# Table of electronic permittivity, density, effective electron mass and birefringence for crystals of three elements

VASP 6.6.1 calculations with PBE gave the electronic permittivity, density, effective electron mass and birefringence of the 6 crystals of three elements tabulated below.

```
crystal   structure  electronic relative permittivity  density (g/cm³)  electron mass (mₑ)  birefringence, extraordinary less ordinary index
CsLuS2         R-3m                               5.1             5.46               0.455                                             -0.15
SrHCl        P4/nmm                               3.5             3.44               0.575                                             -0.01
Na3LiBr4      Pm-3m                               2.9             3.15               0.331                                              0.00
MgSiO3          R3c                               3.4             3.86               0.428                                              0.01
HfGeO4      P-42_1m                               4.7             7.77               0.396                                              0.12
ZrTiO4     I4_1/amd                               5.2             4.47               1.242                                              0.17
```

As a rule, the density is higher where the electronic permittivity is higher. The tendency fails for ZrTiO4 compared with HfGeO4: electronic permittivity 5.2 against 4.7, yet density 4.47 g/cm³ against 7.77 g/cm³, so its density is lower despite its higher electronic permittivity. The density ranges from 3.15 g/cm³ for Na3LiBr4 to 7.77 g/cm³ for HfGeO4.